### Values of band gap, ionisation energy and electron affinity for sheets that contain selenium

Here 6 sheets that contain selenium are listed with band gap, ionisation energy and electron affinity. These values were calculated in PySCF with WC. Before these calculations, all structures were relaxed with PBE+D3(BJ).

```
crystal                           form  band gap (eV)  ionisation energy (eV)  electron affinity (eV)
PtSe2    parallel, Se over a deeper Se          0.208                    4.81                   4.602
HfSe2                         4 layers          0.422                    5.61                   5.192
TiSe2          turned 180°, Se over Se          0.276                    5.97                   5.693
MoSe2                         4 layers          0.829                    5.01                   4.177
WSe2                          2 layers          1.238                    4.93                   3.689
PtSnSe4                       2 layers          0.628                    5.26                   4.635
```

A higher ionisation energy mostly goes with a larger electron affinity. This is a tendency, not a strict rule. One exception is MoSe2. Its ionisation energy of 5.01 eV exceeds the 4.81 eV of PtSe2. Its electron affinity, 4.177 eV, is nevertheless smaller than the 4.602 eV of PtSe2.